**Table of elastic constant C44 and volume per atom for elemental crystals**

Table lists 12 elemental crystals with elastic constant C44 and volume per atom, calculated with r2SCAN in VASP.

```
crystal        C44 (GPa)  volume per atom (Å³)
Fe (hcp)             181                 9.879
Co (bcc)             156                10.960
Cu (hcp)              47                11.498
Cu (bcc)             113                11.506
Si (Pm-3m)            16                16.043
Ag (P6_3/mmc)         28                17.341
Au (hcp)              20                17.595
Mg (bcc)              36                22.361
Mg (fcc)              30                22.523
Sc (bcc)              26                25.129
Sc (fcc)              31                25.152
Tl (bcc)               9                29.997
```

In most rows a larger volume per atom goes with a lower elastic constant C44. Exception: Sc (fcc) has the larger volume per atom (25.152 Å³ vs 16.043 Å³ for Si), but its elastic constant C44 is higher (31 GPa vs 16 GPa). Range of volume per atom: from 9.879 Å³ for Fe to 29.997 Å³ for Tl.